### The mean nearest-neighbour distance and surface energy of films that contain niobium

For 12 films that contain niobium, the mean nearest-neighbour distance and surface energy were calculated with PBEsol using Quantum ESPRESSO and are given below.

```
crystal         crystal structure    film  mean nearest-neighbour distance (Å)  surface energy (J/m²)
Ta2NbC3(001)               I4/mmm  13.4 Å                                2.168                  1.688
ZrNb3(010)                   Cmmm   9.6 Å                                2.809                  1.974
NbVN2(11-20)                 P3m1   4.6 Å                                1.881                  1.553
NbVSe4(100)                  Cmmm   4.3 Å                                2.455                  0.729
Ta2NbCN2(010)                Amm2  13.7 Å                                2.060                  3.581
ZrNbCN(11-20)                P3m1   7.8 Å                                2.133                  3.270
TaNbN2(100)                  Imm2   5.8 Å                                2.062                  3.527
ZrNbN2(11-20)               P-6m2   9.1 Å                                2.133                  2.686
Nb2PC(11-20)             P6_3/mmc   8.2 Å                                2.229                  2.791
TiNbO4(100)                 I-4m2   5.9 Å                                1.898                  0.799
Nb4V2C3N3(100)               C2/m  13.7 Å                                2.059                  2.602
Nb3Au2(001)                I4/mmm  15.1 Å                                2.817                  1.758
```

Knowing the surface energy of a crystal in this table says little about its mean nearest-neighbour distance. At the extremes of surface energy lie Ta2NbCN2(010), with 3.581 J/m², and NbVSe4(100), with 0.729 J/m².